### Calculated electronic permittivity and birefringence of crystals of space group P-4m2 that contain oxygen

For 11 crystals of space group P-4m2 that contain oxygen, electronic permittivity and birefringence were calculated with PBEsol using VASP 6.6.1. The results are given below. Unlike the other columns, the mean atomic mass does not come from the calculations but from the formula.

```
crystal	electronic relative permittivity	mean atomic mass (u)	birefringence, extraordinary less ordinary index
Lu2TaNbSi4O16	4.31	41.3	0.086
Hf2SiGeO8	4.05	48.8	0.026
ZrHfSn2O8	4.20	52.9	0.010
Ti3SiO8	2.93	25.0	-0.003
Ti3GeO8	2.93	28.7	-0.009
HfSnO4	5.25	60.2	-0.064
Li4Ti2SiGeO10	3.68	21.3	-0.073
ZrHf3O8	5.25	62.9	-0.110
Zr3TiO8	6.31	37.5	-0.235
HfTiO4	6.74	48.4	-0.303
NbAlO4	6.13	30.6	-0.376
```

Mean electronic permittivity: 3.55 for the 3 crystals that contain germanium, 5.14 for the remaining ones. The data show a tendency for electronic permittivity to decrease as birefringence increases: entries with a higher birefringence mostly have a lower electronic permittivity. The tendency does not hold for Lu2TaNbSi4O16 compared with Ti3GeO8. With birefringence values of 0.086 and -0.009, their electronic permittivities are 4.31 and 2.93, so the electronic permittivity of Lu2TaNbSi4O16 is higher. Calculations of this type leave open whether these crystals can all be made. Some of them have so far existed only on paper.